Below are the elastic constant C13, maximum zone-centre phonon frequency without LO shift, transverse speed of sound and longitudinal speed of sound of 9 crystals that contain aluminium. All values were calculated with CHGNet 0.3.0 using the chgnet package.

\begin{tabular}{lrrrrr}
\hline
crystal & structure & C13 (GPa) & max. phonon at Γ, no LO shift (cm⁻¹) & transverse speed of sound (km/s) & longitudinal speed of sound (km/s) \\
\hline
TiAl2BiO6 & R3 & 60.50 & 613 & 2.66 & 5.11 \\
AlNi & CsCl type & 154.84 & 145 & 1.95 & 5.66 \\
SrCaAl2O6 & P4/mmm & 87.65 & 609 & 3.44 & 6.87 \\
Al2MoO6 & P4\_2/mnm & 132.10 & 743 & 4.37 & 8.06 \\
La3Al2FeO9 & P4/mmm & 121.79 & 666 & 3.67 & 6.75 \\
AlFeO3 & R3c & 93.37 & 685 & 4.04 & 7.48 \\
SrTiAl2O6 & P4/mmm & 128.91 & 907 & 4.51 & 8.42 \\
LaScAlBiO6 & R3 & 86.62 & 656 & 2.86 & 5.53 \\
AlFe2BiO6 & R3 & 91.04 & 642 & 2.61 & 5.46 \\
\hline
\end{tabular}

On the whole, the maximum zone-centre phonon frequency without LO shift follows the transverse speed of sound upward, although some crystals may not fit the trend. The trend does not hold for SrCaAl2O6 compared with AlFe2BiO6. With 3.44 km/s against 2.61 km/s, SrCaAl2O6 has the higher transverse speed of sound, but its maximum zone-centre phonon frequency without LO shift of 609 cm⁻¹ is lower than that of AlFe2BiO6, which is 642 cm⁻¹. The transverse speed of sound is highest for SrTiAl2O6 and lowest for AlNi, with values of 4.51 km/s and 1.95 km/s.